Crystals that contain titanium: calculated Fermi velocity and density

The table lists the Fermi velocity and density of 12 crystals that contain titanium, calculated with PBEsol in Quantum ESPRESSO 7.5.

| crystal | structure | mean Fermi velocity (×10⁵ m/s) | density (g/cm³) |
|---|---|---|---|
| ZrTiSiGe | Pmmm | 3.941 | 6.0 |
| TiInAg2 | Heusler | 3.794 | 9.0 |
| TiTaAlRu | P4mm | 2.533 | 9.5 |
| TiZnNi2 | Heusler | 3.532 | 7.9 |
| TiGa2Ag | P4/mmm | 4.871 | 7.9 |
| TiNbMo2 | Cmmm | 4.089 | 8.7 |
| TiAlN2 | P-4m2 | 3.137 | 3.8 |
| TiMoN2 | P4/mmm | 5.551 | 7.5 |
| Ti2CuMo | P4/mmm | 3.238 | 7.2 |
| TiWAsP | Imm2 | 2.936 | 9.2 |
| TiMoC2 | R-3m | 5.389 | 7.0 |
| TiCo | WC type | 2.225 | 6.8 |

The highest Fermi velocity here belongs to TiMoN2 (5.551 ×10⁵ m/s), and the lowest to TiCo (2.225 ×10⁵ m/s). Knowing the Fermi velocity of a crystal in this set gives little indication of its density. Averaged over the 4 crystals that contain molybdenum, the Fermi velocity is 4.567 ×10⁵ m/s, compared with 3.371 ×10⁵ m/s for the others.